### A table of lead-doped crystals with their change in volume per atom, gap between filled and empty levels and maximum atomic spin moment

The table lists 10 lead-doped crystals with their change in volume per atom, gap between filled and empty levels and maximum atomic spin moment, calculated with r2SCAN in the unnamed plane-wave code.

| crystal | crystal structure | defect | change in volume (%) | gap between filled and empty levels (eV) | max. spin moment of an atom (μB) |
|---|---|---|---|---|---|
| K2Al2Sb2O7 | P-3m1 | Pb-doped, cell of 26 atoms | 1.6 | 0.597 | 0.166 |
| YAlO3 | Pnma | Pb-doped, cell of 40 atoms | 6.4 | 0.520 | 0.220 |
| Lu3GaO6 | R-3 | Pb-doped, cell of 40 atoms | 3.9 | 0.357 | 0.160 |
| ScAlGaInO6 | R3 | Pb-doped, cell of 40 atoms | 1.4 | 0.342 | 0.164 |
| Ga2S3 | P6_1 | Pb-doped, cell of 30 atoms | 4.5 | 0.251 | 0.238 |
| YGaO3 | P6_3cm | Pb-doped, cell of 30 atoms | 4.2 | 0.177 | 0.210 |
| GaCuO2 | Pna2_1 | Pb-doped, cell of 32 atoms | 4.4 | 0.060 | 0.373 |
| LaBi2IO4 | P4/mmm | Pb-doped, cell of 32 atoms | 1.3 | 0.000 | 0.115 |
| NaZnAs | P4/nmm | Pb-doped, cell of 24 atoms | 6.9 | 0.000 | 0.009 |
| ScVO4 | I4_1/a | Pb-doped, cell of 24 atoms | 4.9 | 0.000 | 0.221 |

Averaged over the 3 crystals that contain aluminium, the gap between filled and empty levels is 0.486 eV. For the remaining crystals the mean is 0.121 eV. The change in volume per atom does not follow the gap between filled and empty levels in any clear way here.